A look at density and volume per atom in crystals that contain selenium

What follows are the calculated density and volume per atom of 13 crystals that contain selenium. The method was PBE, and the program was VASP 6.6.1.

```
crystal   structure  density (g/cm³)  volume per atom (Å³)
Pt2Se        P4/nmm            13.71                 18.94
PbSe      rock salt             7.92                 30.02
PdPt3Se8        P-1             7.63                 24.00
CdSe      CsCl type             7.03                 22.59
Pb3Se        P6/mmm             6.68                 43.55
SiSe4          Cmmm             4.96                 23.05
InSbSeS2       P3m1             4.77                 26.42
LiSe           Pmmn             3.99                 17.89
Be2Se          Cmmm             3.95                 13.59
Be4Se3           Cm             3.73                 17.34
CsSe         P6_3mc             3.57                 49.27
Si3Se2        Pm-3m             3.19                 25.18
Sb2Se5       P6/mmm             3.12                 48.48
```

In this table, the density and the volume per atom show no clear relation. Every density here comes from one relation. It is the mean atomic mass, in u, over the volume per atom, in Å³. Multiplying by 1.6605 gives g/cm³. CsSe has the largest volume per atom in the table. The smallest belongs to Be2Se.